The table lists the mean nearest-neighbour distance and minimum direct gap of 7 crystals that contain calcium, calculated with PW91 in SIESTA.

| crystal | mean nearest-neighbour distance (Å) | minimum direct gap (eV) |
|---|---|---|
| CaAu2O4 (I4_1/a) | 2.1056 | 1.47 |
| CaF2 (rutile) | 2.2622 | 6.80 |
| Ca2HN (P-3m1) | 2.4745 | 1.93 |
| CaCl2 (Pnnm) | 2.7553 | 5.30 |
| CaBr2 (Pnnm) | 2.9113 | 4.56 |
| CsCaBr3 (cubic perovskite) | 3.1217 | 4.73 |
| CaI2 (Pnnm) | 3.1386 | 3.42 |

No clear trend links the mean nearest-neighbour distance to the minimum direct gap across these crystals. The mean nearest-neighbour distance increases at every step of the series CaCl2 2.7553 Å, CaBr2 2.9113 Å, CaI2 3.1386 Å, where only one element changes down a group.